## Calculated mean nearest-neighbour distance, bulk modulus and shear modulus of crystals that contain calcium

Below are mean nearest-neighbour distance, bulk modulus and shear modulus of 9 crystals that contain calcium, all computed with PET-OMAD-S in UPET.

```
crystal,structure,mean nearest-neighbour distance (Å),bulk modulus (GPa),shear modulus (GPa)
CaMg2N2,P-3m1,2.21,109,77.8
CaClF,P4/nmm,2.53,58,29.8
Ca2Mg4Te3S3,C2/m,2.71,41,26.4
CaPd2,cubic Laves,2.84,104,40.0
Ca2SeS,P4/mmm,2.88,54,36.2
Ca2AlSb,Amm2,2.99,40,23.1
Ca6AlAu,C2/m,3.08,23,12.6
Ca4Li2PbBi,R-3m,3.26,28,18.1
SrCa4La3,Im-3m,3.70,22,13.3
```

By and large, the crystals with the larger mean nearest-neighbour distance are those with the lower bulk modulus. Compare CaPd2 with CaClF. With 2.84 Å, CaPd2 has the larger mean nearest-neighbour distance (against 2.53 Å), yet its bulk modulus of 104 GPa is higher than the 58 GPa of CaClF. For CaPd2 and Ca2SeS, mean nearest-neighbour distance is nearly equal (2.84 Å against 2.88 Å), while bulk modulus differs clearly (104 GPa against 54 GPa). The mean nearest-neighbour distance is largest for SrCa4La3, at 3.70 Å, and smallest for CaMg2N2, at 2.21 Å.